The 7 crystals that contain titanium in this table are compared by density, mean nearest-neighbour distance and formation energy. The calculations used PBEsol and were run in VASP 6.6.1. The mean atomic mass is obtained from the formula alone and is not an outcome of the calculations.

```
crystal	structure	density (g/cm³)	mean nearest-neighbour distance (Å)	mean atomic mass (u)	formation energy (eV/atom)
Ti4CN3	C2/m	5.39	2.11	30.7	-1.720
HfTiRu4Si4	P4/mmm	8.23	2.46	74.3	-0.653
MgTiS3	P1	2.90	2.36	33.7	-1.278
Ti2Ta2NbVSi12	C2	6.24	2.53	52.1	-0.628
TiCrAlC	P-3m1	4.75	2.19	34.7	-0.469
Sr2TiBiO6	Fm-3m	6.33	2.16	52.8	-2.476
BaTi3Pb2O9	Cmmm	7.58	2.13	56.0	-2.672
```

Of the crystals listed, HfTiRu4Si4 has the highest density, 8.23 g/cm³, and MgTiS3 has the lowest, 2.90 g/cm³. There is a general tendency for the mean atomic mass to be higher where the density is higher. Compare Ti4CN3 (density 5.39 g/cm³, mean atomic mass 30.7 u) with MgTiS3 (density 2.90 g/cm³, mean atomic mass 33.7 u). The density is higher for Ti4CN3, but the mean atomic mass is lower, contrary to the tendency. Although its atoms are heavier on average, MgTiS3 is the less dense of the two. Its atoms take up more room, 19.26 Å³ compared with 9.45 Å³ for Ti4CN3. Since density is mean atomic mass over volume per atom, this difference in volume decides the result.